## Calculated maximum atomic spin moment and defect formation energy of nitrogen vacancies

For 7 nitrogen vacancies, the maximum atomic spin moment and defect formation energy have been calculated with r2SCAN, using the unnamed plane-wave code. The results are collected in the table below.

```
crystal	crystal structure	defect	max. spin moment of an atom (μB)	defect formation energy (eV)
ZnN6	C2	N vacancy (site 8 of 8), cell of 41 atoms	0.197	0.601
SrN6	Fddd	N vacancy (2-fold site), cell of 55 atoms	0.175	0.683
Ge5SnN8	Pm	N vacancy (site 5 of 8), cell of 27 atoms	0.088	1.348
Mn6ZnGeN2	P4/mmm	N vacancy, cell of 39 atoms	3.453	1.590
ScInN2	Cm	N vacancy (site 3 of 6), cell of 35 atoms	0.073	2.679
ScGaN2	P-4m2	N vacancy, cell of 31 atoms	0.060	3.238
AlN	wurtzite	N vacancy, cell of 47 atoms	0.049	6.642
```

- At the upper end of the range, the N vacancy in Mn6ZnGeN2 reaches a maximum atomic spin moment of 3.453 μB. At the lower end stands the N vacancy in AlN, with 0.049 μB.
- Where the defect formation energy is higher, the maximum atomic spin moment is usually smaller.
- The N vacancy in Mn6ZnGeN2 and the N vacancy in SrN6 form an exception: the higher defect formation energy belongs to the N vacancy in Mn6ZnGeN2 (1.590 eV, compared with 0.683 eV), whereas its maximum atomic spin moment (3.453 μB) is larger than that of the N vacancy in SrN6 (0.175 μB).